## Elastic constant C12 and Poisson's ratio across crystals of space group P2_13

Here we give the elastic constant C12 and Poisson's ratio for 9 crystals of space group P2_13. These are calculated values, obtained with PET-OMAD-S in UPET 0.3.1.

| crystal | C12 (GPa) | Poisson's ratio |
|---|---|---|
| CoAsS | 57.33 | 0.21 |
| NiSbS | 64.32 | 0.27 |
| Na3PSe3 | 13.78 | 0.28 |
| AlPd | 102.07 | 0.31 |
| HfSO | 106.85 | 0.32 |
| ZrSO | 105.15 | 0.33 |
| TiSO | 109.40 | 0.34 |
| OsSi | 186.40 | 0.35 |
| GaPt | 144.21 | 0.36 |

Where the Poisson's ratio is higher, the elastic constant C12 is usually higher too. Na3PSe3 goes against the trend when set beside CoAsS. Its Poisson's ratio is higher, 0.28 against 0.21, while its elastic constant C12 is lower, 13.78 GPa against 57.33 GPa. Down the group, the Poisson's ratio falls at each step: TiSO 0.34, ZrSO 0.33, HfSO 0.32.